The table lists the effective hole mass and elastic constant C33 of 13 crystals that contain aluminium, calculated with PBE in the unnamed plane-wave code.

```
crystal        structure  hole mass (mₑ)  C33 (GPa)
Al4In4SbAs3P4        R3m           0.158        118
Al2GaIn2P5           R3m           0.239        143
Al2SbAs            P-4m2           0.177         88
YAl2N3             P-3m1           0.424        475
Al5GaN6             P31m           0.637        360
Al3InO6               R3           2.265        341
ScAlBi2O6          P-6m2           1.443        213
AlCuSe2            I-42d           0.334         89
Sc2AlInO6             R3           1.679        257
Al6As3P2N           P31m           0.319        175
Al3BiO6               R3           1.896        292
Al2InSbP2           P3m1           0.211        124
AlGaWO6          P-42_1m           1.743        441
```

Of the crystals listed, Al3InO6 has the largest effective hole mass (2.265 mₑ) and Al4In4SbAs3P4 the smallest (0.158 mₑ). The table shows a broad positive relation between elastic constant C33 and effective hole mass: a higher elastic constant C33 usually accompanies a larger effective hole mass. Counter to this, YAl2N3 combines a higher elastic constant C33 than Al3BiO6 (475 GPa against 292 GPa) with a smaller effective hole mass (0.424 mₑ against 1.896 mₑ). Comparison of Al2GaIn2P5 with AlCuSe2 gives a further exception. For elastic constant C33, Al2GaIn2P5 gives 143 GPa and AlCuSe2 gives 89 GPa, so Al2GaIn2P5 has the higher elastic constant C33. For effective hole mass, Al2GaIn2P5 gives 0.239 mₑ and AlCuSe2 gives 0.334 mₑ, so the effective hole mass of Al2GaIn2P5 is smaller. Within the table, the 5 crystals that contain oxygen show a mean effective hole mass of 1.805 mₑ, compared with 0.312 mₑ for those that do not.